Crystals of two elements: calculated elastic constant C12 and Young's modulus

The table below lists the elastic constant C12 and Young's modulus of 10 crystals of two elements, calculated with r2SCAN+rVV10 in the unnamed plane-wave code.

| crystal | structure | C12 (GPa) | Young's modulus (GPa) |
|---|---|---|---|
| BN | P-6m2 | 205.49 | 247.11 |
| FeCo3 | Cu3Au type | 191.50 | 192.86 |
| TiAl | P4/mmm | 63.71 | 196.77 |
| LuMg3 | Cu3Au type | 44.01 | 39.13 |
| Mg3Cd | Cu3Au type | 38.42 | 47.67 |
| MoTe2 | P6_3/mmc | 32.77 | 71.06 |
| Bi5Sb3 | R3m | 28.72 | 51.30 |
| ZrS2 | CdI2 type | 28.56 | 63.08 |
| CdCl2 | R-3m | 23.21 | 30.14 |
| CS2 | Pa-3 | 5.73 | 9.17 |

Sorting the table by Young's modulus shows the elastic constant C12 generally increasing as well, with some exceptions. Compare ZrS2 with LuMg3: the former has the higher Young's modulus, at 63.08 GPa against 39.13 GPa, but its elastic constant C12 of 28.56 GPa is lower than the 44.01 GPa of LuMg3.